### Calculated minimum optical phonon frequency, bulk modulus, shear modulus and mean nearest-neighbour distance of crystals of space group Pmm2

For 12 crystals of space group Pmm2, the table shows the minimum optical phonon frequency, bulk modulus, shear modulus and mean nearest-neighbour distance. These were obtained from PET-OMAD-S calculations in UPET 0.3.1.

| crystal | min. optical phonon at Γ (cm⁻¹) | bulk modulus (GPa) | shear modulus (GPa) | mean nearest-neighbour distance (Å) |
|---|---|---|---|---|
| TaNbN2 | 190.80 | 306.42 | 197.0 | 2.206 |
| Pt3Ru5 | 78.58 | 301.62 | 134.5 | 2.661 |
| HfTi3Si2Ge2 | 56.05 | 126.12 | 40.7 | 2.623 |
| Ag3Au3Sn2 | 37.98 | 99.57 | 13.8 | 2.861 |
| Ag2AuSn | 35.23 | 96.25 | 9.4 | 2.866 |
| AlGa3Sb2N2 | 40.23 | 75.64 | 26.2 | 2.148 |
| Cd7Pd | 34.73 | 71.96 | 24.4 | 2.914 |
| Si5GeSn2 | 58.75 | 68.67 | 34.7 | 2.423 |
| Lu2Ga3In3 | 53.53 | 64.85 | 26.1 | 2.972 |
| AlGa3Sb2P2 | 51.70 | 62.22 | 34.1 | 2.458 |
| AlGa3Sb2As2 | 53.02 | 54.79 | 32.5 | 2.523 |
| Al2In2BiSbAs2 | 42.29 | 49.62 | 22.1 | 2.594 |

- The shear modulus of TaNbN2 is 197.0 GPa, the highest in the table. The shear modulus of Ag2AuSn is 9.4 GPa, the lowest.
- Most crystals with a higher shear modulus also have a higher minimum optical phonon frequency. The rule is not strict.
- Cd7Pd does not fit the pattern when set beside Ag3Au3Sn2. Its shear modulus is higher (24.4 GPa against 13.8 GPa). Its minimum optical phonon frequency is lower (34.73 cm⁻¹ against 37.98 cm⁻¹).